Here are 13 crystals of space group I4mm with their band gap, lattice parameter a and density. The values were calculated with optB88-vdW, using SIESTA 5.4.2. I should add that the mean atomic mass was not calculated in the runs. You get it from the formula alone.

<table>
<tr><th>crystal</th><th>band gap (eV)</th><th>mean atomic mass (u)</th><th>a (Å)</th><th>density (g/cm³)</th></tr>
<tr><td>NbMoO5</td><td>0.00</td><td>38</td><td>5.2903</td><td>3.440</td></tr>
<tr><td>TiWO5</td><td>0.70</td><td>45</td><td>5.1849</td><td>4.193</td></tr>
<tr><td>TaVO5</td><td>0.16</td><td>45</td><td>5.1466</td><td>4.282</td></tr>
<tr><td>TaNbO5</td><td>1.21</td><td>51</td><td>5.2973</td><td>4.373</td></tr>
<tr><td>HfMoO5</td><td>0.87</td><td>51</td><td>5.3220</td><td>4.327</td></tr>
<tr><td>ZrWO5</td><td>1.32</td><td>51</td><td>5.3584</td><td>4.244</td></tr>
<tr><td>WSnO5</td><td>1.62</td><td>55</td><td>5.3783</td><td>4.706</td></tr>
<tr><td>TaSbO5</td><td>1.22</td><td>55</td><td>5.3799</td><td>4.739</td></tr>
<tr><td>Ba3VRhO7</td><td>0.00</td><td>56</td><td>4.0350</td><td>6.493</td></tr>
<tr><td>Ca4BiPO</td><td>1.13</td><td>59</td><td>4.5921</td><td>4.051</td></tr>
<tr><td>Ba3RhSbO7</td><td>0.00</td><td>62</td><td>4.1460</td><td>6.631</td></tr>
<tr><td>Ba3TaRhO7</td><td>0.00</td><td>67</td><td>4.0905</td><td>7.330</td></tr>
<tr><td>ZnPb3O4</td><td>1.71</td><td>94</td><td>5.7933</td><td>7.937</td></tr>
</table>

As a rough guide, the crystals whose lattice parameter a is larger are mostly also the ones whose band gap is larger. Compare NbMoO5 with Ca4BiPO: the lattice parameter a is 5.2903 Å for NbMoO5 and 4.5921 Å for Ca4BiPO, so NbMoO5 has the larger lattice parameter a. Even so, its band gap of 0.00 eV is smaller than the 1.13 eV of Ca4BiPO.

The 3 crystals that contain rhodium have a mean band gap of 0.00 eV, the others one of 0.99 eV. A similar lattice parameter a does not guarantee a similar band gap. NbMoO5 and HfMoO5 sit at 5.2903 Å and 5.3220 Å, yet their band gap values are 0.00 eV and 0.87 eV.